# Calculated electron affinity, band gap and ionisation energy of films with (10-10) faces

The table lists the electron affinity, band gap and ionisation energy of 15 films with (10-10) faces, calculated with HSE06 in VASP. All structures had first been relaxed with PBE.

```
crystal             crystal structure                    film  electron affinity (eV)  band gap (eV)  ionisation energy (eV)
Y2Sc4Al3N9(10-10)                   –   8 Å, Y at the surface                     2.4          1.120                     3.5
Li3Bi(10-10)                 P6_3/mmc                   8.3 Å                     3.4          0.379                     3.8
ScAlN2(10-10)                    R-3m                   3.5 Å                     2.4          2.336                     4.7
InSb(10-10)                  wurtzite                   4.0 Å                     3.5          1.725                     5.2
PbS(10-10)                     P6_3mc                  10.7 Å                     3.9          1.356                     5.3
InAs(10-10)                  wurtzite                   3.8 Å                     3.5          1.976                     5.5
SiC(10-10)                     P6_3mc        10.7 Å, H-capped                     2.0          3.563                     5.6
Sc4Al3Ga2N9(10-10)                  –  8 Å, Ga at the surface                     4.9          0.909                     5.8
Hg2SeS(10-10)                  P6_3mc                  11.3 Å                     5.0          0.921                     5.9
HgS(10-10)                     P6_3mc                  11.0 Å                     4.9          1.174                     6.1
CdS(10-10)                     P6_3mc                  10.9 Å                     4.2          2.099                     6.3
BN(10-10)                    wurtzite                   8.9 Å                     2.0          5.140                     7.2
LiI(10-10)                   wurtzite                  11.9 Å                     1.9          5.372                     7.3
ScAl3O6(10-10)                  P-3m1                  10.9 Å                     2.6          4.653                     7.3
Rb2SnF6(10-10)                  P-3m1                  10.7 Å                     1.6          7.571                     9.1
```

For electron affinity, the extremes were Hg2SeS(10-10) at 5.0 eV and Rb2SnF6(10-10) at 1.6 eV. A larger band gap tended to go with a smaller electron affinity. CdS(10-10) and Y2Sc4Al3N9(10-10) went against this. CdS(10-10) had the larger band gap, 2.099 eV against 1.120 eV, but its electron affinity, 4.2 eV, was larger than the 2.4 eV of Y2Sc4Al3N9(10-10).